For 11 aluminium vacancies in crystals that contain carbon, maximum shift of a host atom and outward shift of the neighbours were calculated with PET-OMat-S in UPET and are tabulated below.

| crystal | crystal structure | defect | max. shift of a host atom (Å) | mean outward shift of neighbours (Å) |
|---|---|---|---|---|
| Hf5NbAl2C4 | P3m1 | Al vacancy (next to 6 Al, 3 Hf and 3 Nb), cell of 35 atoms | 0.1 | 0.0 |
| TiNbAlC | P-3m1 | Al vacancy, cell of 31 atoms | 0.1 | 0.0 |
| Zr5Al2C3 | R-3m | Al vacancy, cell of 29 atoms | 0.0 | 0.0 |
| Ti4Al2CN | P-3m1 | Al vacancy, cell of 31 atoms | 0.0 | 0.0 |
| Ti2AlC | P6_3/mmc | Al vacancy, cell of 31 atoms | 0.0 | 0.0 |
| ThAl4C4 | I4/m | Al vacancy, cell of 26 atoms | 0.3 | 0.1 |
| MgAl2C2 | P-3m1 | Al vacancy, cell of 29 atoms | 0.2 | 0.1 |
| Al4C3 | R-3m | Al vacancy (1-fold site), cell of 27 atoms | 0.3 | 0.2 |
| AlInTeC | R3m | Al vacancy, cell of 27 atoms | 0.4 | 0.4 |
| ScAlTeC | R3m | Al vacancy, cell of 27 atoms | 0.5 | 0.5 |
| Al3InC3 | P-6m2 | Al vacancy (4-fold site), cell of 27 atoms | 1.1 | 0.9 |

Broadly, a crystal with a larger outward shift of the neighbours also has a larger maximum shift of a host atom. The 3 crystals that contain titanium have a mean maximum shift of a host atom of 0.0 Å, the others one of 0.4 Å.